This table gives 19 crystals of four elements with their shear modulus, bulk modulus and mean nearest-neighbour distance, calculated in MACE with MACE-MPA-0.

| crystal | structure | shear modulus (GPa) | bulk modulus (GPa) | mean nearest-neighbour distance (Å) |
|---|---|---|---|---|
| Ba3SrBiSb | Pmmm | 12.49 | 21.82 | 3.5997 |
| NaLiV2Se4 | P2/m | 18.56 | 43.26 | 2.6557 |
| Sn4TeSeS2 | C2/m | 18.76 | 47.36 | 2.9873 |
| AlGaIn2Sb4 | P-4m2 | 20.60 | 45.36 | 2.7392 |
| LiCdPtSn | F-43m | 22.17 | 82.73 | 2.8539 |
| Zn4B3SbO10 | Cm | 26.93 | 61.57 | 1.5860 |
| Mn3Cu3SbP2 | P-6 | 27.35 | 68.82 | 2.4257 |
| La2MnCdO6 | R3 | 38.40 | 128.63 | 2.0713 |
| Al2NiAgRu | I4mm | 38.87 | 104.42 | 2.5195 |
| AlGaBP3 | Imm2 | 42.49 | 87.46 | 2.2105 |
| CaLiNiP2 | I-4m2 | 57.30 | 80.76 | 2.4735 |
| Mg2Zn2CoO5 | Imm2 | 73.07 | 155.78 | 2.1450 |
| K2La2Si3O10 | I4/mmm | 73.44 | 119.40 | 1.9587 |
| ZrHfPb2O6 | P4/mmm | 79.91 | 166.03 | 2.2546 |
| Ti4CoNi3Si4 | Pm | 84.32 | 167.81 | 2.4000 |
| YSc2AlN4 | R3m | 127.39 | 189.60 | 2.2250 |
| ZrHf2Ti3N6 | Cm | 130.89 | 259.39 | 2.1345 |
| CrFeB7C | Pm | 171.06 | 246.32 | 1.7531 |
| Hf2TaNbC4 | C2/m | 213.24 | 319.95 | 2.2626 |

Bulk modulus tends to be higher where shear modulus is higher. One exception: the shear modulus of CaLiNiP2 is higher than that of La2MnCdO6, 57.30 GPa against 38.40 GPa, yet its bulk modulus, 80.76 GPa, is lower than 128.63 GPa.

A further exception is Mn3Cu3SbP2 versus LiCdPtSn. Despite the higher shear modulus of Mn3Cu3SbP2, 27.35 GPa against 22.17 GPa, its bulk modulus is lower, 68.82 GPa against 82.73 GPa. Bulk modulus is highest for Hf2TaNbC4 (319.95 GPa) and lowest for Ba3SrBiSb (21.82 GPa). The 3 crystals that contain hafnium have a mean bulk modulus of 248.46 GPa, the rest 103.19 GPa.